Calculated density, density of states near the Fermi level, lattice parameter a and band gap of crystals of space group Fm-3m that contain oxygen

For 10 crystals of space group Fm-3m that contain oxygen, the density, density of states near the Fermi level, lattice parameter a and band gap were calculated with PBEsol, using VASP, and are collected in the table that follows.

| crystal | density (g/cm³) | DOS within 0.2 eV of the Fermi level (states/eV per atom) | a (Å) | band gap (eV) |
|---|---|---|---|---|
| Ce2AlFeO6 | 7.4 | 1.1 | 7.456 | 0.00 |
| HfV2PbO6 | 8.9 | 0.6 | 7.570 | 0.00 |
| CoWPb2O6 | 10.1 | 0.4 | 7.911 | 0.00 |
| BaSrMo2O6 | 6.7 | 0.3 | 7.980 | 0.00 |
| Sr2RuSnO6 | 6.4 | 0.4 | 7.989 | 0.00 |
| Sr2CuBiO6 | 7.0 | 0.3 | 8.038 | 0.00 |
| Sr2PdWO6 | 7.1 | 0.3 | 8.068 | 0.00 |
| Ca2TiBiO6 | 5.3 | 0.2 | 8.137 | 0.00 |
| Sr2TiBiO6 | 6.3 | 0.2 | 8.214 | 0.00 |
| Ba2CeRuO6 | 6.9 | 0.4 | 8.384 | 0.00 |

A general tendency may be observed here: the higher the density of states near the Fermi level, the smaller, as a rule, the lattice parameter a. One exception is Ba2CeRuO6. Its density of states near the Fermi level of 0.4 states/eV per atom exceeds the 0.3 states/eV per atom of BaSrMo2O6, while its lattice parameter a, at 8.384 Å, is larger than that of BaSrMo2O6, at 7.980 Å.